Crystals that contain sulfur and their calculated densities

Listed below are the densities of 12 crystals that contain sulfur, as calculated in MACE with MACE-MPA-0. It should be kept in mind that the mean atomic mass follows from the formula and is therefore not an outcome of the calculations.

```
crystal      structure  density (g/cm³)  mean atomic mass (u)
PdPtS2          I4_122             7.90                    91
SnPb2Se2S         P3m1             7.04                   121
Zn2HgSe2S         Imm2             5.84                    87
Zn2CdHgS4         P3m1             5.09                    72
TaNbAg2S6       Pmc2_1             4.73                    68
Zn3Se2S         Cmc2_1             4.73                    64
MgZn4S3O2         Imm2             4.07                    41
Y4P2S3           P-6m2             3.79                    57
Mg3Cd2Se2S3        R3m             3.52                    55
NaVS2             C2/m             3.18                    35
MgSc2S4         spinel             2.62                    35
MgS           wurtzite             2.02                    28
```

- Of the crystals in the table, PdPtS2 has the highest density (7.90 g/cm³) and MgS the lowest (2.02 g/cm³).
- Crystals with a higher density tend to have a higher mean atomic mass as well, although the relation is not strict.
- Compared with SnPb2Se2S, PdPtS2 has the higher density (7.90 g/cm³ against 7.04 g/cm³) and nevertheless the lower mean atomic mass (91 u against 121 u), contrary to the tendency.
- The lower density of SnPb2Se2S compared with PdPtS2 follows entirely from the space its atoms occupy. The volume per atom of SnPb2Se2S is 28.419 Å³, whereas that of PdPtS2 is 19.203 Å³, and this difference outweighs the heavier atoms of SnPb2Se2S, since density equals mean atomic mass divided by volume per atom.
- The mean density is 3.06 g/cm³ for the 4 crystals that contain magnesium and 5.29 g/cm³ for those that do not.

Whether each of these crystals can actually be prepared is not determined by calculations of this type, and several exist only on paper.